We calculated the volume per atom, formation energy and Fermi velocity of 9 crystals that contain carbon with optB86b-vdW, using VASP, and list them in the table. The mean atomic mass listed here follows from the formula and is not an outcome of the calculations.

| crystal | structure | mean atomic mass (u) | volume per atom (Å³) | formation energy (eV/atom) | mean Fermi velocity (×10⁵ m/s) |
|---|---|---|---|---|---|
| SiC | WC type | 20.05 | 9.14 | 1.0271 | 10.71 |
| TaWC2 | P4/mmm | 97.20 | 10.77 | -0.2319 | 8.21 |
| Si2GeC | R3m | 35.20 | 15.17 | 0.3612 | 7.40 |
| ZrTiC2 | P2/m | 40.78 | 11.95 | -0.1184 | 4.64 |
| AlWCN | P3m1 | 59.21 | 11.89 | -0.3268 | 3.94 |
| VWC2 | Pmm2 | 64.70 | 9.86 | -0.1769 | 2.89 |
| TaVC | P3m1 | 81.30 | 12.37 | -0.5390 | 2.56 |
| TaAlCN | P3m1 | 58.49 | 12.57 | -0.5860 | 2.49 |
| NbVC | P3m1 | 51.95 | 12.51 | -0.4542 | 2.31 |

At 10.71 ×10⁵ m/s, the Fermi velocity of SiC is the highest in the table. At the other end stands NbVC, whose Fermi velocity of 2.31 ×10⁵ m/s is the lowest. Crystals with a higher formation energy tend to have a higher Fermi velocity as well. ZrTiC2 and TaWC2 provide a counterexample. The formation energy of ZrTiC2 is higher (-0.1184 eV/atom against -0.2319 eV/atom), but the Fermi velocity of ZrTiC2 is lower (4.64 ×10⁵ m/s against 8.21 ×10⁵ m/s). Among the crystals, 3 contain vanadium. Their Fermi velocity averages 2.59 ×10⁵ m/s, while that of the others averages 6.23 ×10⁵ m/s.